### Crystals of space group P3m1 that contain sulfur compared by density and mean nearest-neighbour distance

Calculations with PBE+D3(BJ) in CP2K 2026.2 supplied the density and mean nearest-neighbour distance for the 12 crystals of space group P3m1 that contain sulfur listed here. The column for mean atomic mass stands apart from the others, since it is obtained from the formula alone.

```
crystal	mean atomic mass (u)	density (g/cm³)	mean nearest-neighbour distance (Å)
GaTlSeS	96	6.1	2.55
GaHgSeS	95	5.9	2.50
SnTeS	93	5.8	2.79
Cd2SeS	84	5.1	2.58
AlIn2Te2S2	82	5.0	2.63
LaAgSO	74	5.6	2.41
Sn4Se3S5	73	5.1	2.65
GeSeS	61	4.9	2.49
CdZnS2	60	4.5	2.39
Zn2SeS	60	4.7	2.36
Zn3SeS2	57	4.6	2.35
LiBS2	20	2.3	1.96
```

The largest mean nearest-neighbour distance in the table belongs to SnTeS (2.79 Å), the smallest to LiBS2 (1.96 Å). Read row by row, the table suggests that the mean atomic mass mostly follows the mean nearest-neighbour distance upward. The trend fails for Sn4Se3S5 against GaHgSeS: Sn4Se3S5 leads in mean nearest-neighbour distance (2.65 Å against 2.50 Å), but its mean atomic mass is lower (73 u against 95 u). A further departure from the trend concerns SnTeS and GaTlSeS. Although the mean nearest-neighbour distance of SnTeS is larger, at 2.79 Å compared with 2.55 Å, its mean atomic mass is lower, with 93 u against 96 u for GaTlSeS. A close match in mean nearest-neighbour distance does not guarantee a close match in mean atomic mass. GaHgSeS and GeSeS lie at 2.50 Å and 2.49 Å in the one, yet at 95 u and 61 u in the other.